Using CP2K, we computed the effective electron mass and mean nearest-neighbour distance of 7 crystals that contain aluminium at the PBE level. The results are listed in the table.

| crystal | structure | electron mass (mₑ) | mean nearest-neighbour distance (Å) |
|---|---|---|---|
| Al4InSb5 | R3m | 0.1 | 2.71 |
| Al3As2P | P3m1 | 0.3 | 2.43 |
| AlBN2 | P-6m2 | 0.6 | 1.67 |
| ZnAl2O4 | spinel | 0.3 | 1.94 |
| YScAlN3 | P3m1 | 0.3 | 2.23 |
| YAl2InO6 | R32 | 0.3 | 1.97 |
| AlGa3InP5 | Imm2 | 0.1 | 2.41 |

Values of the mean nearest-neighbour distance span the interval between 1.67 Å, found for AlBN2, and 2.71 Å, found for Al4InSb5. In general, the mean nearest-neighbour distance decreases as the effective electron mass increases, so that a larger effective electron mass mostly goes with a smaller mean nearest-neighbour distance. Comparing Al3As2P and AlGa3InP5 shows a deviation from this behaviour, since Al3As2P combines a larger effective electron mass (0.3 mₑ against 0.1 mₑ) with a mean nearest-neighbour distance that is larger (2.43 Å against 2.41 Å).